The minimum direct gaps of 10 crystals of space group R-3 were calculated with PBEsol in FLEUR MaX-R8.1 and are tabulated below. The calculations use structures relaxed earlier with HSE06. The column for mean atomic mass reflects the formula alone, not the calculations.

```
crystal    minimum direct gap (eV)  mean atomic mass (u)
KTaO3                          4.7                  53.6
La2CdSiO6                      4.1                  51.4
Lu2CdSiO6                      3.6                  58.6
ZrCdO3                         3.3                  50.3
BaSnO3                         3.2                  60.8
Ba2BiSbO6                      2.8                  70.1
MgNiO3                         1.3                  26.2
CdSnO3                         1.2                  55.8
VCuO3                          0.9                  32.5
VAuO3                          0.4                  59.2
```

KTaO3 has the largest minimum direct gap in the table, at 4.7 eV, and VAuO3 the smallest, at 0.4 eV. Here minimum direct gap gives no clear indication of mean atomic mass.